**Crystals that contain manganese, calculated net spin moment per atom, density of states near the Fermi level and mean nearest-neighbour distance**

The net spin moment per atom, density of states near the Fermi level and mean nearest-neighbour distance of 10 crystals that contain manganese were calculated with PBE in VASP 6.6.1 and are listed below. No calculation is needed for the mean atomic mass, which follows from the formula.

```
crystal     structure  net moment per atom (μB)  DOS within 0.2 eV of the Fermi level (states/eV per atom)  mean atomic mass (u)  mean nearest-neighbour distance (Å)
MnAs             Pnma                      0.00                                                      1.013                  64.9                               2.4359
Mn3Sn          I4/mmm                      0.26                                                      0.604                  70.9                               2.7044
MnMoCS          P-6m2                      0.58                                                      0.828                  48.7                               2.1901
Mn2Cu2SbAs       P4mm                      0.70                                                      0.632                  72.3                               2.5647
LaMnCuGe2       I-4m2                      0.72                                                      0.518                  80.5                               2.6545
MnAlNiAg         P4mm                      0.78                                                      0.543                  62.1                               2.5690
Mn2Ni4HgGe       R-3m                      1.04                                                      0.685                  77.2                               2.4710
MnAlNi       P6_3/mmc                      1.08                                                      0.651                  46.9                               2.4471
MnFeNi6        P4/mmm                      1.23                                                      0.725                  57.9                               2.4987
MnCoNi           P3m1                      1.34                                                      1.652                  57.5                               2.4099
```

The mean nearest-neighbour distance is largest for Mn3Sn (2.7044 Å) and smallest for MnMoCS (2.1901 Å). Mean nearest-neighbour distance and density of states near the Fermi level mostly run opposite: a larger mean nearest-neighbour distance usually means a lower density of states near the Fermi level. Counterexample: MnFeNi6 and MnAlNi. Mean nearest-neighbour distance: 2.4987 Å and 2.4471 Å. Density of states near the Fermi level: 0.725 states/eV per atom and 0.651 states/eV per atom. So MnFeNi6 has the larger mean nearest-neighbour distance and yet the higher density of states near the Fermi level.